# Point defects in crystals that contain phosphorus: maximum gap near the Fermi level and maximum atomic spin moment

Table contents: maximum gap near the Fermi level and maximum atomic spin moment of 6 point defects in crystals that contain phosphorus, from LDA calculations performed with SIESTA. Geometries were taken from a preceding PBEsol relaxation.

<table>
<tr><th>crystal</th><th>crystal structure</th><th>defect</th><th>max. gap near the Fermi level (eV)</th><th>max. spin moment of an atom (μB)</th></tr>
<tr><td>Ba3Sr3P4O16</td><td>C2/m</td><td>N-doped, cell of 26 atoms</td><td>4.219</td><td>0.628</td></tr>
<tr><td>InCuSn2P4</td><td>I-4</td><td>Sn vacancy (site 1 of 2), cell of 31 atoms</td><td>0.225</td><td>0.001</td></tr>
<tr><td>NaPF6</td><td>R-3</td><td>P vacancy, cell of 31 atoms</td><td>5.593</td><td>0.825</td></tr>
<tr><td>BaLiP</td><td>P-62m</td><td>C-doped, cell of 27 atoms</td><td>0.905</td><td>0.646</td></tr>
<tr><td>Al3AsP2</td><td>C222</td><td>Ti-doped, cell of 24 atoms</td><td>1.098</td><td>0.814</td></tr>
<tr><td>GaBAsP</td><td>R3m</td><td>P vacancy, −1.2% biaxial strain in the (0001) plane, cell of 27 atoms</td><td>0.745</td><td>0.373</td></tr>
</table>

- Crystals with a larger maximum gap near the Fermi level tend to have a larger maximum atomic spin moment.
- For N-doped Ba3Sr3P4O16 and C-doped BaLiP the trend does not hold: N-doped Ba3Sr3P4O16 has the larger maximum gap near the Fermi level (4.219 eV, 0.905 eV for C-doped BaLiP), and its maximum atomic spin moment of 0.628 μB is smaller than the 0.646 μB of C-doped BaLiP.
- Among the listed crystals, maximum gap near the Fermi level is largest for the P vacancy in NaPF6 (5.593 eV) and smallest for the Sn vacancy in InCuSn2P4 (0.225 eV).